Computed values of surface energy, mean nearest-neighbour distance, electron affinity and band gap for films with (010) faces

In the table that follows, 8 films with (010) faces are listed together with their surface energy, mean nearest-neighbour distance, electron affinity and band gap, as calculated with PBE in VASP.

```
crystal           crystal structure    film  surface energy (J/m²)  mean nearest-neighbour distance (Å)  electron affinity (eV)  band gap (eV)
Ag2Te(010)                   P2_1/c   4.5 Å                   0.21                                2.733                     3.9           0.39
Al5GaSb6(010)                    Cm  13.2 Å                   0.56                                2.686                     4.0           0.72
ZnCd3Te2Se2(010)                 Cm   8.9 Å                   0.19                                2.605                     4.1           1.41
LiSbSe2(010)                     Cm   8.6 Å                   0.18                                2.587                     4.5           0.43
Ga3SbP2(010)                   Imm2  12.2 Å                   0.72                                2.426                     4.0           0.50
Al4As3F3(010)                    Cm   7.9 Å                   0.46                                2.058                     3.8           1.87
Mg3CdO4(010)                   C2/m   6.2 Å                   1.64                                2.032                     3.8           0.96
HfTiO4(010)                  P2_1/m   5.5 Å                   0.91                                1.869                     3.7           3.59
```

Crystals with a larger mean nearest-neighbour distance tend to have a smaller band gap. An exception is provided by Al5GaSb6(010) and LiSbSe2(010). The mean nearest-neighbour distance is larger for Al5GaSb6(010), at 2.686 Å compared with 2.587 Å, yet the band gap of Al5GaSb6(010) is larger, at 0.72 eV compared with 0.43 eV.